**Computed values for crystals that contain cobalt: maximum atomic spin moment and density of states near the Fermi level**

These are my RPBE results from VASP 6.6.1 for 10 crystals that contain cobalt, listing the maximum atomic spin moment and density of states near the Fermi level of each.

```
crystal            max. spin moment of an atom (μB)  DOS within 0.2 eV of the Fermi level (states/eV per atom)
CoSi (Pnma)                                   0.287                                                        0.5
Co2SiGe (Pmn2_1)                              0.430                                                        0.5
CoSi (CsCl type)                              0.664                                                        0.8
CoW2Si (F-43m)                                0.889                                                        0.5
Co3InN (Pm-3m)                                1.008                                                        0.6
AlCo (P4/nmm)                                 1.178                                                        0.8
CoRh (P4/mmm)                                 1.806                                                        1.3
Cr2GaCo (Heusler)                             2.368                                                        1.2
Fe2Co3Ni3 (P-4m2)                             2.811                                                        0.8
Fe2Co3Pd3 (P-4m2)                             3.109                                                        0.8
```

I get the largest maximum atomic spin moment for Fe2Co3Pd3, 3.109 μB, and the smallest maximum atomic spin moment for CoSi (Pnma), 0.287 μB. As a rough trend, the entries with a higher density of states near the Fermi level also have a larger maximum atomic spin moment. I'd point to CoRh and Fe2Co3Pd3 as one exception. The density of states near the Fermi level is 1.3 states/eV per atom for CoRh and 0.8 states/eV per atom for Fe2Co3Pd3, while the maximum atomic spin moment is 1.806 μB for CoRh and 3.109 μB for Fe2Co3Pd3, so the maximum atomic spin moment of CoRh is smaller despite its higher density of states near the Fermi level. Another exception is CoSi (CsCl type): its density of states near the Fermi level is higher than that of Co3InN (0.8 states/eV per atom against 0.6 states/eV per atom), yet its maximum atomic spin moment is smaller (0.664 μB against 1.008 μB). I get a mean maximum atomic spin moment of 0.568 μB for the 4 crystals that contain silicon and 2.047 μB for all others.